# Point defects in crystals that contain nitrogen compared by change in volume per atom and distance to the site's neighbours

The table lists change in volume per atom and distance to the site's neighbours for 10 point defects in crystals that contain nitrogen. All values were calculated with CHGNet 0.3.0+D3(BJ) in the chgnet package.

| crystal | crystal structure | defect | change in volume (%) | mean distance to neighbours (Å) |
|---|---|---|---|---|
| Al5GaP2N4 | P31m | 20% Pb | 10.816 | 2.6515 |
| AlGaB4N6 | Pm | Ge-doped, cell of 24 atoms | 6.627 | 1.8246 |
| AlBN2 | Cm | 16.7% Zn | 6.484 | 1.9663 |
| Sc2Al2InN5 | C2/m | Si-doped, cell of 30 atoms | 6.476 | 2.4748 |
| Si3N4 | P31c | S-doped, cell of 28 atoms | 4.130 | 2.0779 |
| Ge3N4 | I-43d | 6.25% C | 1.745 | 1.8799 |
| GaN | wurtzite | 5.56% Au | 1.512 | 2.1995 |
| Zn3Si2GeN6 | P31m | Al-doped, cell of 36 atoms | 0.337 | 1.9158 |
| SiGe2Sn3N8 | C2/m | In-doped, cell of 28 atoms | −0.247 | 2.2011 |
| GaBPN | P-6m2 | O-doped, cell of 36 atoms | −8.184 | 1.9148 |

No clear link between distance to the site's neighbours and change in volume per atom appears here. The largest change in volume per atom belongs to Al5GaP2N4 with 20% Pb (10.816 %). The smallest change in volume per atom belongs to O-doped GaBPN (−8.184 %). A mean change in volume per atom of 7.601 % holds for the 4 crystals that contain aluminium. The remaining crystals average −0.118 %.